We calculated minimum direct gap and ionisation energy for 7 films with (100) faces that contain oxygen with PBE+U, using SIESTA. The table gives the results. The calculations use structures relaxed with PBE.

| crystal | crystal structure | film | minimum direct gap (eV) | ionisation energy (eV) |
|---|---|---|---|---|
| MgTiO3(100) | C2/m | 12.7 Å | 3.8 | 7.319 |
| ZrTiO4(100) | Pmn2_1 | 5.9 Å | 4.1 | 7.270 |
| HfTiO4(100) | I-4m2 | 5.9 Å | 3.2 | 6.426 |
| Mg2Ti3O8(100) | C2/m | 9.7 Å | 3.5 | 6.016 |
| Sr2HfTiO6(100) | I4/m | 11.3 Å | 3.2 | 5.816 |
| SrTiO3(100) | I4/mcm | 8.3 Å | 2.7 | 5.792 |
| NaCuO2(100) | C2/m | 8.6 Å | 1.0 | 5.723 |

ZrTiO4(100) has the largest minimum direct gap in the table, 4.1 eV. The smallest minimum direct gap, 1.0 eV, belongs to NaCuO2(100). In most cases, the ionisation energy increases as the minimum direct gap does. The trend does not hold for ZrTiO4(100) and MgTiO3(100). With 4.1 eV against 3.8 eV, the minimum direct gap of ZrTiO4(100) is larger, while its ionisation energy, 7.270 eV against 7.319 eV, is lower.